**Crystals of space group P-3m1: mean nearest-neighbour distance and density**

For 9 crystals of space group P-3m1, the mean nearest-neighbour distance and density were calculated with LDA, using SIESTA. The results are gathered in the table below. Unlike the other columns, the mean atomic mass does not come from the calculations but from the formula of each crystal.

```
crystal    mean nearest-neighbour distance (Å)  mean atomic mass (u)  density (g/cm³)
Ti3TaS8                                  2.403                 48.42              4.6
Al3Ni2                                   2.397                 39.67              5.0
InCuI4                                   2.899                114.33              6.3
InAgI4                                   2.973                121.71              6.4
GaInCu2O4                                1.883                 46.95              6.5
GeSb4Te7                                 3.001                121.07              6.7
InAuI4                                   2.978                136.56              7.1
Y3InAg2                                  3.025                 99.55              7.3
Ta2ZnS4                                  2.462                 79.36              8.0
```

The mean nearest-neighbour distance ranges from 1.883 Å for GaInCu2O4 to 3.025 Å for Y3InAg2. Crystals with a higher mean atomic mass tend to have a larger mean nearest-neighbour distance as well.

We should not read too much into this tendency. For InAgI4 the mean atomic mass is 121.71 u and for Y3InAg2 it is 99.55 u, so InAgI4 has the higher mean atomic mass. Its mean nearest-neighbour distance, however, is smaller, at 2.973 Å against 3.025 Å. A clear trend appears in InCuI4 2.899 Å, InAgI4 2.973 Å, InAuI4 2.978 Å, where only one element changes down a group: the mean nearest-neighbour distance increases from each crystal to the next.